Calculated densities of crystals of two elements

For 9 crystals of two elements, the densities were calculated with PBE using VASP 6.6.1, and the results are collected in the table below. The mean atomic mass column is taken from the formula rather than from the calculations.

```
crystal   structure  density (g/cm³)  mean atomic mass (u)
SiPb      rock salt              7.8                117.64
CsCl3    Cu3Au type              3.1                 59.81
Li3F           P31m              1.1                  9.95
TiBr3          R-3m              3.6                 71.89
SiAs4         Pm-3m              5.1                 65.55
KC           P6/mmm              1.7                 25.55
PtSe        WC type             11.8                137.03
ZnBi3    Cu3Au type             10.0                173.08
Sc3W          Pm-3n              6.3                 79.68
```

The density and the mean atomic mass broadly move together: crystals with a higher density mostly show a higher mean atomic mass. The tendency does not hold for SiAs4 and TiBr3. The density is 5.1 g/cm³ for SiAs4 and 3.6 g/cm³ for TiBr3, while the mean atomic mass is 65.55 u and 71.89 u respectively, so the mean atomic mass of SiAs4 is lower.

Density is the mean atomic mass divided by the volume per atom, so TiBr3 can be less dense than SiAs4 despite its heavier atoms. Each atom of TiBr3 occupies 33.4 Å³, compared with 21.4 Å³ for SiAs4. At 11.8 g/cm³, the density of PtSe is the highest in the set. At the other end, Li3F has a density of 1.1 g/cm³.